Computed volume per atom and density for crystals that contain hafnium

This table gives the volume per atom and density of 14 crystals that contain hafnium. All values were calculated with PBEsol using Quantum ESPRESSO.

```
crystal     structure  volume per atom (Å³)  density (g/cm³)
HfWO4            Pmmm                 11.75             10.0
Zr2Hf2NbN5       R-3m                 11.36             10.3
Li2HfMoO6          R3                 11.06              5.8
Sc5HfFeSb2       Amm2                 20.76              6.2
Hf4Co7Ge6       Im-3m                 13.62             11.2
ZrHfSiPbO8      I-4m2                 12.31              7.1
HfC            P6_3mc                 14.24             11.1
HfNi             Cmcm                 15.67             12.6
Hf3Pt        P6_3/mmc                 19.14             15.8
Zr3Hf           P-6m2                 22.26              8.4
SrHf3O6           R32                 12.73              9.4
KScHf2O6         Amm2                 13.53              6.6
HfRh        CsCl type                 16.84             13.9
Hf3Nb2S10      I4/mmm                 18.69              6.2
```

The volume per atom ranges from 11.06 Å³ for Li2HfMoO6 to 22.26 Å³ for Zr3Hf. The density and the volume per atom do not appear to be related in any clear way here. Density equals the mean atomic mass divided by the volume per atom. With the mass in u and the volume in Å³, multiplying by 1.6605 gives the density in g/cm³. Averaged over the 5 crystals that contain oxygen, the volume per atom is 12.28 Å³. For the remaining crystals, the mean is 16.95 Å³.